## Surface energy and mean nearest-neighbour distance of films with (010) faces

This report covers 13 films with (010) faces. Their surface energy and mean nearest-neighbour distance were obtained from PET-MAD-S 1.6 calculations carried out with UPET 0.3.1.

```
crystal,crystal structure,film,surface energy (J/m²),mean nearest-neighbour distance (Å)
Ge2Sb2Te5(010),Cm,6.1 Å,0.1,2.758
CoTe2(010),Pnnm,18.6 Å,0.4,2.532
BaGa2As2(010),P2_1/c,4.9 Å,0.7,2.529
GaAlAs2(010),Cm,8.0 Å,0.8,2.435
PdGe(010),Pnma,7.0 Å,1.2,2.469
PdPtSi2(010),P2_1/m,3.6 Å,1.3,2.400
Pd2Pt4Ge3(010),Amm2,5.8 Å,1.4,2.484
TiIrSi2(010),P2_1/m,6.0 Å,1.5,2.407
Pt2SiGe(010),Pmc2_1,12.0 Å,1.8,2.405
HfSi(010),Pnma,5.7 Å,2.0,2.523
Zr3TiN2(010),Amm2,15.4 Å,2.3,2.177
TaNb(010),Cmmm,18.5 Å,2.3,2.813
VW3(010),Cmmm,6.7 Å,3.5,2.643
```

In this table the surface energy and the mean nearest-neighbour distance show no clear relation to each other. In the mean nearest-neighbour distance column the two ends are TaNb(010) and Zr3TiN2(010): TaNb(010) has the largest mean nearest-neighbour distance with 2.813 Å, and Zr3TiN2(010) the smallest mean nearest-neighbour distance with 2.177 Å.